## Calculated net spin moment per atom and volume per atom for crystals of space group R-3m that contain silicon

The table lists the net spin moment per atom and volume per atom of 10 crystals of space group R-3m that contain silicon, calculated with PBE in VASP. Mean atomic masses were taken from the formulas and did not come from the calculations.

| crystal | net moment per atom (μB) | mean atomic mass (u) | volume per atom (Å³) |
|---|---|---|---|
| Ga3Fe4Co8Si | 1.3 | 58.26 | 11.56 |
| Mn4Cr8SiGe3 | 0.2 | 55.11 | 12.70 |
| VFe6Si4 | 0.0 | 45.30 | 11.69 |
| GaFe4Co8Si3 | 1.4 | 53.05 | 11.27 |
| Mn4CrCo10Si5 | 1.2 | 50.08 | 11.14 |
| V4Co11Si5 | 0.7 | 49.62 | 11.29 |
| Mn4Ga3Co8Si | 1.1 | 58.03 | 11.53 |
| K4Ni6AuSi2 | 0.0 | 58.59 | 19.78 |
| CrFe11Si4 | 0.8 | 48.66 | 10.91 |
| Fe3AuSi6 | 0.0 | 53.30 | 13.88 |

A similar volume per atom did not mean a similar net spin moment per atom: Ga3Fe4Co8Si and VFe6Si4 had 11.56 Å³ and 11.69 Å³, yet 1.3 μB and 0.0 μB. Crystals with a larger volume per atom mostly had a smaller net spin moment per atom. One exception was Ga3Fe4Co8Si: its volume per atom was larger than that of CrFe11Si4 (11.56 Å³ against 10.91 Å³), yet its net spin moment per atom was larger (1.3 μB against 0.8 μB). Of the entries, 5 contain cobalt. Their mean net spin moment per atom was 1.1 μB, compared with 0.2 μB for the others.